Comparing crystals that contain cobalt by maximum atomic spin moments

Using PBEsol in FLEUR MaX-R8.1, we calculated the maximum atomic spin moments of 8 crystals that contain cobalt, and the results are collected in the table below. The mean atomic mass needs no calculation of this kind, as it follows from the formula alone.

```
crystal        structure  mean atomic mass (u)  max. spin moment of an atom (μB)
Co7W3Mo3             R3m                    96                              0.90
Fe2Co3Cu2Pt7        P4mm                   127                              2.91
CoRhRu              P3m1                    88                              1.38
ZnFe2Co4Si          R-3m                    55                              2.71
Zn4CdCoAu2          R-3m                   103                              0.84
InFe2Co4Si          R-3m                    61                              2.75
GdCo2Ni3            Cmmm                    75                              6.82
Al8CoNiPt2Ru4     I4/mmm                    70                              0.56
```

GdCo2Ni3 has the largest maximum atomic spin moment in the table, 6.82 μB, and Al8CoNiPt2Ru4 the smallest maximum atomic spin moment, 0.56 μB. There is no obvious pattern linking the maximum atomic spin moment to the mean atomic mass in this set.